Mean nearest-neighbour distance, formation energy and density for a set of crystals that contain selenium

This table gives calculated values of mean nearest-neighbour distance, formation energy and density for 13 crystals that contain selenium. The calculations were done with PBE in VASP. The mean atomic mass is fixed by the formula alone, so it does not depend on the calculations.

```
crystal,structure,mean nearest-neighbour distance (Å),formation energy (eV/atom),mean atomic mass (u),density (g/cm³)
Pb2TeSe,P2/m,3.164,-0.48,155.24,7.885
FeNiTeSe,P3m1,2.576,-0.06,80.28,7.619
Ta2Se5,Cmmm,2.517,-0.38,108.11,6.236
Pb6Te3SeS2,P31m,2.950,-0.36,147.42,6.122
MnHgSe2,R3m,2.585,-0.29,103.37,6.113
BiSb3Te3Se3,Cm,2.907,-0.21,119.40,6.075
GaInSe3,R3c,2.580,-0.42,84.29,5.702
ZnBe2Cd4HgSe8,Cm,2.443,-0.55,85.34,5.524
In2CuAgSe2S2,C2,2.441,-0.44,77.89,5.128
MgZnSe2,P4/mmm,2.720,-0.81,61.91,5.102
Zn3SeS2,Imm2,2.377,-0.77,56.54,4.414
CsInTeSe,Pmm2,2.923,-0.67,113.58,4.208
ZrSnSe2S2,C2,2.470,-0.70,72.00,3.567
```

In most cases, a crystal whose density is higher also has a higher formation energy. Compared with BiSb3Te3Se3, Pb2TeSe has the higher density (7.885 g/cm³ against 6.075 g/cm³), yet its formation energy of −0.48 eV/atom is lower than the −0.21 eV/atom of BiSb3Te3Se3. The density ranges from 3.567 g/cm³ for ZrSnSe2S2 up to 7.885 g/cm³ for Pb2TeSe.